# A table of maximum zone-centre phonon frequency without LO shift, shear modulus, Debye temperature and bulk modulus for crystals of two elements

The values in the following table, the maximum zone-centre phonon frequency without LO shift, shear modulus, Debye temperature and bulk modulus of 13 crystals of two elements, were obtained from SevenNet-l3i5+D3(BJ) calculations in SevenNet 0.13.0.

| crystal | max. phonon at Γ, no LO shift (cm⁻¹) | shear modulus (GPa) | elastic Debye temperature (K) | bulk modulus (GPa) |
|---|---|---|---|---|
| GaAs (wurtzite) | 229.1 | 27.04 | 266.34 | 63 |
| ZnO (wurtzite) | 526.6 | 37.18 | 377.85 | 138 |
| ZnO (rock salt) | 220.0 | 66.09 | 484.66 | 179 |
| ZnS (P6_3mc) | 328.3 | 29.18 | 328.97 | 76 |
| MgS (P6_3mc) | 417.0 | 18.54 | 353.99 | 60 |
| AlAs (wurtzite) | 363.0 | 29.71 | 332.66 | 73 |
| NaN3 (R-3m) | 2210.6 | 7.20 | 271.63 | 32 |
| CdTe (wurtzite) | 144.7 | 10.26 | 137.92 | 41 |
| CdS (wurtzite) | 285.2 | 12.65 | 187.48 | 58 |
| GaN (zinc blende) | 529.1 | 88.75 | 563.79 | 178 |
| HgS (P6_3mc) | 289.9 | 11.25 | 140.11 | 55 |
| InN (zinc blende) | 440.7 | 45.56 | 345.87 | 129 |
| InAs (zinc blende) | 202.4 | 20.24 | 209.44 | 55 |

On the whole, the bulk modulus is higher where the Debye temperature is higher, although the rule is not strict. MgS and ZnS provide a counterexample. The Debye temperature of MgS is higher (353.99 K against 328.97 K), but the bulk modulus of MgS is lower (60 GPa against 76 GPa). The highest Debye temperature belongs to GaN (563.79 K) and the lowest to CdTe (137.92 K). A mean Debye temperature of 397.16 K belongs to the 3 crystals that contain zinc, and one of 280.92 K to all the others.